**Ionisation energy, electron affinity, surface energy and minimum direct gap of films with (110) faces that contain nitrogen**

The ionisation energy, electron affinity, surface energy and minimum direct gap reported here for 15 films with (110) faces that contain nitrogen are calculated values. I obtained them with PBE, as implemented in CP2K, and list them in the table.

```
crystal        crystal structure    film  ionisation energy (eV)  electron affinity (eV)  surface energy (J/m²)  minimum direct gap (eV)
NbNO(110)                 I4_1md   7.0 Å                    6.28                   4.455                    1.3                     1.86
BN(110)              zinc blende   6.4 Å                    6.60                   4.386                    2.9                     2.57
InN(110)             zinc blende   3.6 Å                    5.49                   4.331                    1.1                     1.23
MgHf2IN3(110)             P4/mmm   6.7 Å                    4.60                   4.269                    0.6                     0.33
Al3PN2(110)               Cmc2_1  10.1 Å                    5.82                   3.518                    1.3                     2.58
LiZnN(110)          half-Heusler  10.4 Å                    3.78                   3.245                    1.0                     0.53
LaNO4(110)              I4_1/amd   5.0 Å                    5.96                   3.227                    0.5                     2.74
ScN(110)               rock salt  12.8 Å                    3.36                   3.133                    2.7                     0.69
Sc2InN3(110)              I4/mmm   9.2 Å                    4.11                   3.011                    0.9                     1.10
YScN2(110)                P4/mmm   7.1 Å                    3.13                   2.962                    1.0                     0.17
MgSiN2(110)                I-42d   8.2 Å                    5.39                   2.896                    2.1                     2.62
NbN(110)                  I4_1md   5.1 Å                    2.91                   2.763                    2.7                     0.31
Ti2N2O(110)               Cmc2_1   5.2 Å                    4.87                   2.624                    1.1                     2.27
MgHfN2(110)                I-42d   5.1 Å                    3.78                   2.585                    1.8                     1.23
ScAlN2(110)               P4/mmm   6.5 Å                    3.70                   2.460                    1.1                     1.24
```

As a rule, though not without exception, a crystal with a larger minimum direct gap also has a higher ionisation energy here. An exception is MgSiN2(110): its minimum direct gap of 2.62 eV is larger than that of NbNO(110) (1.86 eV), but its ionisation energy is lower, 5.39 eV compared with 6.28 eV. The mean minimum direct gap is 2.29 eV among the 3 crystals that contain oxygen and 1.22 eV among those that do not.